The table lists the density, mean nearest-neighbour distance and band gap of 16 crystals of space group Cmc2_1, calculated with r2SCAN in the unnamed plane-wave code.

| crystal | density (g/cm³) | mean nearest-neighbour distance (Å) | band gap (eV) |
|---|---|---|---|
| CrMo2N3 | 8.43 | 2.09 | 0.00 |
| WMo2N3 | 11.57 | 2.16 | 0.00 |
| LaTaTe4 | 6.91 | 2.84 | 0.00 |
| ZrGeTe4 | 5.93 | 2.74 | 0.59 |
| Ag2GeS3 | 4.76 | 2.31 | 0.94 |
| Ba2YInTe5 | 5.54 | 3.03 | 1.11 |
| AlIn2N3 | 6.08 | 1.98 | 1.36 |
| ZnCd2Te3 | 5.67 | 2.71 | 1.37 |
| MgCd2Te3 | 5.03 | 2.81 | 1.78 |
| Mg2SbN3 | 4.35 | 2.01 | 1.98 |
| MgZn2Te3 | 4.92 | 2.67 | 2.10 |
| Mg2CdSeS2 | 3.42 | 2.49 | 2.95 |
| Mg2AsN3 | 3.83 | 1.87 | 3.26 |
| NbAlO4 | 4.26 | 1.83 | 3.50 |
| Mg2PN3 | 3.12 | 1.78 | 4.30 |
| Al3BN4 | 3.35 | 1.73 | 4.39 |

Of the crystals listed, WMo2N3 has the highest density, at 11.57 g/cm³, and Mg2PN3 the lowest, at 3.12 g/cm³. The band gap mostly falls as the density rises across the table. One exception is ZnCd2Te3. It has a higher density than Ag2GeS3, 5.67 g/cm³ against 4.76 g/cm³, but a larger band gap, 1.37 eV against 0.94 eV. The series Mg2PN3 3.12 g/cm³, Mg2AsN3 3.83 g/cm³, Mg2SbN3 4.35 g/cm³ changes a single element down its group, and the density increases throughout.